Results for point defects in crystals that contain germanium: density of states near the Fermi level, change in volume per atom and distance to the site's neighbours

The table lists the density of states near the Fermi level, change in volume per atom and distance to the site's neighbours of 14 point defects in crystals that contain germanium, calculated with PBEsol in the unnamed code.

| crystal | crystal structure | defect | DOS within 0.4 eV of the Fermi level (states/eV per atom) | change in volume (%) | mean distance to neighbours (Å) |
|---|---|---|---|---|---|
| Ge | diamond | 6.25% Li | 0.202 | -1.4 | 2.744 |
| Si3GeSn4 | R3m | 6.25% In, +1% biaxial strain in the (0001) plane | 0.208 | 0.6 | 2.728 |
| IrGe4 | P3_121 | As-doped, cell of 30 atoms | 0.230 | 0.0 | 2.549 |
| PdPtSiGe | P2_1/m | Sb-doped, cell of 32 atoms | 0.288 | 1.8 | 2.762 |
| Ni8Si7Ge | Cm | 6.25% Ag | 0.296 | 2.3 | 2.577 |
| Zr6Co4Si5Ge | Cm | 8.33% Sc | 0.754 | 0.0 | 3.054 |
| Si5Ge3C2 | Cm | Sb-doped, cell of 30 atoms | 0.140 | 1.6 | 2.499 |
| Hf2Ge | I4/mcm | Al-doped, cell of 24 atoms | 0.518 | 0.6 | 2.777 |
| YGe3 | Cmcm | Zr-doped, cell of 32 atoms | 0.313 | -1.6 | 2.927 |
| Si3Ge2C | Cm | 25% B | 0.122 | 1.0 | 2.063 |
| BaPdSiGe2 | I4mm | Sn-doped, cell of 25 atoms | 0.343 | 1.7 | 2.702 |
| Y3Ge5 | P-62c | Ca-doped, cell of 32 atoms | 0.340 | 0.5 | 3.123 |
| SiGe2C | P3m1 | Mn-doped, cell of 32 atoms | 0.170 | 0.0 | 2.169 |
| Si2GeSn | P-6m2 | Bi-doped, cell of 32 atoms | 0.175 | 0.8 | 2.691 |

On the whole, the distance to the site's neighbours and the density of states near the Fermi level rose together: crystals whose distance to the site's neighbours was larger mostly also had a higher density of states near the Fermi level. An exception was Ge with 6.25% Li, whose distance to the site's neighbours of 2.744 Å exceeded the 2.577 Å of Ni8Si7Ge with 6.25% Ag, while its density of states near the Fermi level of 0.202 states/eV per atom was lower than the 0.296 states/eV per atom of Ni8Si7Ge with 6.25% Ag. An additional deviation was observed between Sb-doped PdPtSiGe and Sn-doped BaPdSiGe2. Compared with Sn-doped BaPdSiGe2, Sb-doped PdPtSiGe showed a larger distance to the site's neighbours (2.762 Å against 2.702 Å), while its density of states near the Fermi level was lower (0.288 states/eV per atom against 0.343 states/eV per atom).